Calculated distance to the site's neighbours and substitution energy of point defects in crystals that contain arsenic

The table holds calculated distance to the site's neighbours and substitution energy of 9 point defects in crystals that contain arsenic. Method: PBE+D3(BJ). Program: CP2K 2026.2.

```
crystal      crystal structure                                                             defect  mean distance to neighbours (Å)  substitution energy (eV)
Al4AsP3                    R3m                                         Sb-doped, cell of 32 atoms                             2.56                       1.2
Ca2AsCl                   P3m1                                         Se-doped, cell of 36 atoms                             2.86                       1.9
RbSr3AsSe2              P4/mmm                                         Sn-doped, cell of 28 atoms                             3.34                       1.6
GaAlAs2                  P-4m2  Sn-doped, +2% biaxial strain in the (001) plane, cell of 32 atoms                             2.67                       1.5
Al2SbAs                  P-4m2                                         Ge-doped, cell of 32 atoms                             2.64                       1.3
Ga3SbAs2                 I-4m2                                         In-doped, cell of 30 atoms                             2.64                       0.2
Ga3Sb2As                  Imm2                                         Zn-doped, cell of 30 atoms                             2.56                       0.4
Ga3In3As4P2               C222                                          N-doped, cell of 24 atoms                             2.17                       1.1
GaIn2AsP2                 P3m1                                         Pb-doped, cell of 24 atoms                             2.74                       1.5
```

Crystals with a higher substitution energy mostly have a larger distance to the site's neighbours as well. Sb-doped Al4AsP3 and In-doped Ga3SbAs2 break the trend. The substitution energy is higher for Sb-doped Al4AsP3 (1.2 eV) than for In-doped Ga3SbAs2 (0.2 eV). The distance to the site's neighbours is smaller for Sb-doped Al4AsP3 (2.56 Å) than for In-doped Ga3SbAs2 (2.64 Å). The mean distance to the site's neighbours is 2.49 Å for the 3 crystals that contain phosphorus. It is 2.79 Å for the rest.

Defect energies are given for neutral defects. Atoms are exchanged with the pure elements.